## Electron affinity, ionisation energy and band gap computed for films that contain antimony

The electron affinity, ionisation energy and band gap given below for 7 films that contain antimony come from calculations with PBE in SIESTA. The crystal structures had been relaxed beforehand with LDA.

```json
[
  {"crystal": "GaAlSb2(11-20)", "crystal structure": "R3m", "film": "8.6 Å", "electron affinity (eV)": 3.9, "ionisation energy (eV)": 4.545, "band gap (eV)": 0.7},
  {"crystal": "B3SbAs2(100)", "crystal structure": "Imm2", "film": "6.9 Å", "electron affinity (eV)": 4.6, "ionisation energy (eV)": 5.081, "band gap (eV)": 0.5},
  {"crystal": "Sb4Te5Se(110)", "crystal structure": "C2/m", "film": "7.1 Å", "electron affinity (eV)": 4.1, "ionisation energy (eV)": 4.626, "band gap (eV)": 0.5},
  {"crystal": "Li3Sb(11-20)", "crystal structure": "P6_3/mmc", "film": "4.6 Å", "electron affinity (eV)": 2.3, "ionisation energy (eV)": 3.213, "band gap (eV)": 0.9},
  {"crystal": "AlInSbAs(11-20)", "crystal structure": "P3m1", "film": "4.3 Å", "electron affinity (eV)": 3.5, "ionisation energy (eV)": 5.119, "band gap (eV)": 1.6},
  {"crystal": "In5SbAs2P2(100)", "crystal structure": "I-4m2", "film": "8.6 Å", "electron affinity (eV)": 3.7, "ionisation energy (eV)": 4.594, "band gap (eV)": 0.9},
  {"crystal": "Al4InSbAs4(010)", "crystal structure": "Imm2", "film": "8.2 Å", "electron affinity (eV)": 4.0, "ionisation energy (eV)": 4.847, "band gap (eV)": 0.9}
]
```

Across the table, the electron affinity ranges from 2.3 eV for Li3Sb(11-20) to 4.6 eV for B3SbAs2(100). On the whole, crystals with a larger electron affinity tend to have a smaller band gap, although the trend is not without exceptions. AlInSbAs(11-20) and Li3Sb(11-20) go against this tendency: with an electron affinity of 3.5 eV, AlInSbAs(11-20) exceeds Li3Sb(11-20) (2.3 eV) in this respect, yet its band gap, 1.6 eV, is larger than that of Li3Sb(11-20), 0.9 eV.